Computed values of band gaps for crystals of space group I-42d that contain selenium

Calculations with PBEsol+D3(BJ) in GPAW were carried out for 9 crystals of space group I-42d that contain selenium. The table gives the resulting band gaps. Structural relaxation was carried out separately, with r2SCAN, before the present calculations. Unlike the other columns, the mean atomic mass is not obtained from the calculations but from the composition.

```
crystal  mean atomic mass (u)  band gap (eV)
Hg2TeSe                   152           0.00
InCuSe2                    84           0.00
Cd2TeSe                   108           0.47
AlAgSe2                    73           1.11
Zn2SeS                     60           1.55
Mg2TeSe                    64           2.14
ZnBeSe2                    58           2.42
Mg2SeS                     40           2.81
Be2TeSe                    56           3.59
```

The band gap and the mean atomic mass tend to move in opposite directions: where the band gap is larger, the mean atomic mass is mostly lower. Cd2TeSe and InCuSe2 run against this tendency. Cd2TeSe has the larger band gap of the two (0.47 eV against 0.00 eV), yet its mean atomic mass is higher (108 u against 84 u).